## Computed change in volume per atom, distance to the site's neighbours and density of states near the Fermi level for selected point defects in crystals that contain oxygen

We calculated the change in volume per atom, distance to the site's neighbours and density of states near the Fermi level for 7 point defects in crystals that contain oxygen with PBEsol in the unnamed plane-wave code. The results are given in the table.

| crystal | crystal structure | defect | change in volume (%) | mean distance to neighbours (Å) | DOS within 0.4 eV of the Fermi level (states/eV per atom) |
|---|---|---|---|---|---|
| Cr2GaAuO4 | C2/m | 25% Rh, −1% biaxial strain in the (001) plane | 1.0 | 2.018 | 0.22 |
| LiTi2O4 | Imm2 | Mo-doped, cell of 35 atoms | 0.2 | 2.057 | 0.22 |
| ReO3 | P6_322 | 16.7% Nb, +1.5% biaxial strain in the (0001) plane | 1.4 | 1.972 | 0.25 |
| Ba3TiTa2O9 | P-3m1 | Cl-doped, cell of 45 atoms | 2.6 | 2.385 | 0.25 |
| IrO2 | rutile | 12.5% Se | 1.1 | 2.017 | 0.46 |
| VO2 | rutile | 25% F | 5.5 | 2.091 | 0.47 |
| RuO2 | rutile | 25% Zr | 6.2 | 2.076 | 0.63 |

On the whole, the change in volume per atom was larger where the density of states near the Fermi level was higher. Comparing IrO2 with 12.5% Se with Cl-doped Ba3TiTa2O9 gave a counterexample. The density of states near the Fermi level of IrO2 with 12.5% Se, 0.46 states/eV per atom, was higher than that of Cl-doped Ba3TiTa2O9, 0.25 states/eV per atom, whereas its change in volume per atom, 1.1 %, was smaller than the 2.6 % found for Cl-doped Ba3TiTa2O9.